Results for crystals of space group Im-3m: calculated densities

Listed below are the densities of 16 crystals of space group Im-3m, as obtained from calculations at the PBE level with VASP. Unlike the other columns, the mean atomic mass is not a result of the calculations but is obtained from the formula of each crystal.

```
crystal      density (g/cm³)  mean atomic mass (u)
MnAl4                  3.042                  32.6
AgS3                   4.823                  51.0
Ti12AlIn3N4            5.681                  50.1
Li3MgAg4               5.890                  59.6
GeAs3                  6.095                  74.3
AgSe3                  6.614                  86.2
AgTe3                  7.033                 122.7
NbIn7                  7.611                 112.1
AlFe3Co4               7.739                  53.8
Zn4Fe3Cu               7.919                  61.6
Fe7Ni                  8.077                  56.2
Fe7Co                  8.144                  56.2
Al4RhIr3              11.958                  98.4
Zn4CuRe3              13.138                 110.5
Ag5W3                 13.361                 136.4
Au5W3                 18.567                 192.0
```

The highest density in the table belongs to Au5W3, with 18.567 g/cm³. At the other end of the range lies MnAl4, with 3.042 g/cm³. On the whole, a higher mean atomic mass is accompanied by a higher density. An exception is AgTe3. Its mean atomic mass (122.7 u) is higher than that of Fe7Co (56.2 u), yet its density, 7.033 g/cm³, is lower than the 8.144 g/cm³ of Fe7Co. Since the volume per atom of AgTe3, 29.0 Å³, exceeds that of Fe7Co, 11.5 Å³, the density of AgTe3 is lower despite its heavier atoms. In the sequence AgS3 4.823 g/cm³, AgSe3 6.614 g/cm³, AgTe3 7.033 g/cm³, only one element changes, descending one group of the periodic table, and each step raises the density.

The volumes obtained with PBE are as a rule slightly larger than measured ones. The densities are correspondingly slightly too low.